Computed formation energy and mean nearest-neighbour distance of crystals of space group P2/m that contain silicon

Using VASP with PBEsol, we calculated the formation energy and mean nearest-neighbour distance of 8 crystals of space group P2/m that contain silicon, and the results are collected in the table. Values of mean atomic mass follow from the formula alone.

| crystal | mean atomic mass (u) | formation energy (eV/atom) | mean nearest-neighbour distance (Å) |
|---|---|---|---|
| Hf4Si3Ge | 109 | -0.5372 | 2.706 |
| ZrSi3O8 | 25 | -2.8480 | 1.819 |
| TiNi2RuSi8 | 41 | -0.3612 | 2.339 |
| Ti4Si3Ge | 44 | -0.5937 | 2.600 |
| Au3Pd2Si3Sb2 | 113 | -0.0731 | 2.589 |
| Zr4Si3Ge | 65 | -0.6548 | 2.722 |
| Co2PtRuSi8 | 53 | -0.5018 | 2.307 |
| NiIrRu2Si8 | 56 | -0.4273 | 2.375 |

In general, a larger mean nearest-neighbour distance goes with a higher mean atomic mass in this table. Consider Ti4Si3Ge and NiIrRu2Si8. Although the mean nearest-neighbour distance of Ti4Si3Ge is larger (2.600 Å against 2.375 Å), its mean atomic mass is lower: 44 u against 56 u. Close in mean nearest-neighbour distance, at 2.706 Å and 2.722 Å, the crystals Hf4Si3Ge and Zr4Si3Ge still differ markedly in mean atomic mass, with 109 u and 65 u. Among all entries, Zr4Si3Ge shows the largest mean nearest-neighbour distance (2.722 Å) and ZrSi3O8 the smallest (1.819 Å). For Ti4Si3Ge 2.600 Å, Zr4Si3Ge 2.722 Å, Hf4Si3Ge 2.706 Å, where one element moves down its group, the mean nearest-neighbour distance does not move consistently one way.